Using PBE in VASP, we obtain the density, c-axis Drude plasma energy and product of resistivity and mean free path of 6 crystals that contain ruthenium. The table below lists the results.

<table>
<tr><th>crystal</th><th>structure</th><th>density (g/cm³)</th><th>c-axis Drude plasma energy (eV)</th><th>resistivity × mean free path (×10⁻¹⁶ Ω m²)</th></tr>
<tr><td>NiCuRu</td><td>P3m1</td><td>9.94</td><td>5.0</td><td>6.3</td></tr>
<tr><td>CoNiRu2</td><td>P-6m2</td><td>10.69</td><td>4.3</td><td>6.3</td></tr>
<tr><td>TaCo2Ru</td><td>P4/mmm</td><td>12.79</td><td>5.5</td><td>6.7</td></tr>
<tr><td>TiCoCuRu</td><td>P4mm</td><td>8.61</td><td>4.4</td><td>9.4</td></tr>
<tr><td>Al2CoRu</td><td>P4/mmm</td><td>7.02</td><td>4.8</td><td>10.0</td></tr>
<tr><td>Al2CuRu</td><td>P4/mmm</td><td>6.74</td><td>4.9</td><td>12.4</td></tr>
</table>

The density is highest for TaCo2Ru, at 12.79 g/cm³, and lowest for Al2CuRu, at 6.74 g/cm³. Crystals with a higher density tend to have a smaller product of resistivity and mean free path, though the relation is not strict. Compared with NiCuRu, TaCo2Ru has a higher density, 12.79 g/cm³ against 9.94 g/cm³, but a product of resistivity and mean free path that is larger, 6.7 ×10⁻¹⁶ Ω m² against 6.3 ×10⁻¹⁶ Ω m².